Films with (001) faces: density of states near the Fermi level, work function and mean nearest-neighbour distance

This screening covers 9 films with (001) faces. For each crystal, the density of states near the Fermi level, work function and mean nearest-neighbour distance were computed at the PBE level using GPAW.

<table>
<tr><th>crystal</th><th>crystal structure</th><th>film</th><th>DOS within 0.2 eV of the Fermi level (states/eV per atom)</th><th>work function (eV)</th><th>mean nearest-neighbour distance (Å)</th></tr>
<tr><td>TiN(001)</td><td>rock salt</td><td>10.6 Å</td><td>0.4</td><td>2.874</td><td>2.08</td></tr>
<tr><td>W5Mo2(001)</td><td>C2/m</td><td>15.8 Å</td><td>0.7</td><td>3.902</td><td>2.67</td></tr>
<tr><td>Mo(001)</td><td>bcc</td><td>7.9 Å</td><td>1.4</td><td>3.942</td><td>2.66</td></tr>
<tr><td>Al2Co(001)</td><td>P2/m</td><td>12.7 Å</td><td>0.6</td><td>4.393</td><td>2.50</td></tr>
<tr><td>Al(001)</td><td>fcc</td><td>4.0 Å</td><td>0.5</td><td>4.439</td><td>2.86</td></tr>
<tr><td>ReTe2(001)</td><td>Pa-3</td><td>9.8 Å</td><td>0.6</td><td>4.560</td><td>2.64</td></tr>
<tr><td>ScAu2(001)</td><td>I4/mmm</td><td>13.2 Å</td><td>0.7</td><td>4.776</td><td>2.91</td></tr>
<tr><td>Au(001)</td><td>fcc</td><td>14.6 Å</td><td>0.3</td><td>5.112</td><td>2.94</td></tr>
<tr><td>VPt2(001)</td><td>Immm</td><td>16.8 Å</td><td>1.1</td><td>5.214</td><td>2.70</td></tr>
</table>

The work function generally increases with the mean nearest-neighbour distance. This holds for most, though not necessarily all, of the crystals. Compare W5Mo2(001) with Al2Co(001). The mean nearest-neighbour distance is 2.67 Å for W5Mo2(001) and 2.50 Å for Al2Co(001). The work function, however, is 3.902 eV for W5Mo2(001) and 4.393 eV for Al2Co(001), so that of W5Mo2(001) is smaller. ScAu2(001) and VPt2(001) form another exception. The mean nearest-neighbour distance of ScAu2(001) (2.91 Å) is larger than that of VPt2(001) (2.70 Å). The work function of ScAu2(001) (4.776 eV) is, however, smaller than that of VPt2(001) (5.214 eV). Of all crystals listed, Au(001) has the largest mean nearest-neighbour distance (2.94 Å). TiN(001) has the smallest mean nearest-neighbour distance (2.08 Å). In mean nearest-neighbour distance, W5Mo2(001) and VPt2(001) are almost the same, with 2.67 Å and 2.70 Å. In work function, they differ markedly, with 3.902 eV and 5.214 eV.